## Elastic constant C44, shear modulus and elastic constant C12 for crystals that contain cobalt

Listed are 15 crystals that contain cobalt with their elastic constant C44, shear modulus and elastic constant C12, all computed at the PET-OMat-S level in UPET 0.3.1.

```
crystal            structure  C44 (GPa)  shear modulus (GPa)  C12 (GPa)
GaFeCo2              Heusler     131.40                85.50      162.5
TaAlCoPt                P4mm     123.85               100.16      123.2
CoNi6Pd               P4/mmm     118.51                86.98      159.2
Co3Ni2Pd2               I4mm     108.18                79.07       89.8
Ti5Co11                 P4mm     100.74                67.07      129.5
CoIrW6                  Pm-3      81.31               113.19      157.8
CoPt               NiAs type      77.62                95.67      145.4
TiAlCoPt                P4mm      77.35                47.57      125.2
TaCo               CsCl type      69.33                49.36      175.3
TiCoNiSi3                R3m      65.80                60.08      124.5
FeCoNi2Si8              P4mm      60.81                50.10       94.5
CaCoNiGe2              I-4m2      54.24                38.07       35.7
Co3Pt2Si10            I4/mmm      49.81                48.98       74.9
CeGa2Co2              I4/mmm      33.66                32.28       91.0
YCoS3       cubic perovskite       5.99                 9.06       79.2
```

CoIrW6 has the highest shear modulus in the table (113.19 GPa), YCoS3 the lowest shear modulus (9.06 GPa). A higher elastic constant C44 tends to go with a higher shear modulus. GaFeCo2 and CoIrW6 run against the tendency. GaFeCo2 has the higher elastic constant C44, 131.40 GPa against 81.31 GPa, yet the lower shear modulus, 85.50 GPa against 113.19 GPa. For CoPt the elastic constant C44 is 77.62 GPa and the shear modulus is 95.67 GPa. For TiAlCoPt they are 77.35 GPa and 47.57 GPa, so only the shear modulus differs clearly.